The table lists the entropy at 298 K and Poisson's ratio of 10 crystals that contain antimony, calculated with PET-OMAD-S in UPET. We take the mean atomic mass from the formula, not from the calculations.

| crystal | entropy at 298 K (J/(K·mol of atoms)) | Poisson's ratio | mean atomic mass (u) |
|---|---|---|---|
| AlBSbN (R3m) | 17.3 | 0.26 | 43 |
| Al4SbAs3 (I-42m) | 29.6 | 0.26 | 57 |
| TiNiSb (half-Heusler) | 32.8 | 0.34 | 76 |
| Mg4Cu4SnSb3 (P-43m) | 34.1 | 0.26 | 70 |
| Sc4Sb3P (Pm-3m) | 34.6 | 0.27 | 72 |
| In3BSb4 (P-43m) | 39.4 | 0.31 | 105 |
| AlIn2Sb3 (I-4m2) | 40.5 | 0.28 | 104 |
| LuPdSb (half-Heusler) | 40.6 | 0.30 | 134 |
| La4SbP3 (Pm-3m) | 43.2 | 0.39 | 96 |
| InSb (wurtzite) | 44.9 | 0.31 | 118 |

Averaged over the 3 crystals that contain aluminium, the Poisson's ratio is 0.27, compared with 0.31 for the rest. In general, the mean atomic mass rises with the Poisson's ratio, although not in every case. La4SbP3 departs from this tendency: its Poisson's ratio is higher than that of LuPdSb (0.39 against 0.30), yet its mean atomic mass is lower (96 u against 134 u).